Each row of the table is one of 7 crystals of space group P-3m1, and the columns give the band gap, formation energy and effective electron mass. These numbers were not measured but calculated, with PBEsol in VASP.

| crystal | band gap (eV) | formation energy (eV/atom) | electron mass (mₑ) |
|---|---|---|---|
| Cd2PbS3 | 0.45 | -0.5399 | 0.222 |
| YGaIn4N6 | 0.60 | -0.2116 | 0.104 |
| KLiCu2Te2 | 0.81 | -0.5470 | 0.161 |
| Mg2PbS3 | 1.18 | -1.1287 | 0.368 |
| K9Te3H2F | 2.95 | -1.0401 | 0.457 |
| Sr3ZrHf2O9 | 3.53 | -3.4362 | 0.475 |
| Na3BrCl2 | 4.17 | -1.7789 | 0.359 |

Among these crystals, the band gap is largest for Na3BrCl2, where it reaches 4.17 eV. It is smallest for Cd2PbS3, at 0.45 eV. There is a tendency in the table: where the band gap is larger, the formation energy is usually lower. It is a tendency, not a strict law, so some crystals may not follow it. YGaIn4N6 does not follow this pattern. Its band gap of 0.60 eV is larger than the 0.45 eV of Cd2PbS3, yet its formation energy, -0.2116 eV/atom, is higher than that of Cd2PbS3 (-0.5399 eV/atom).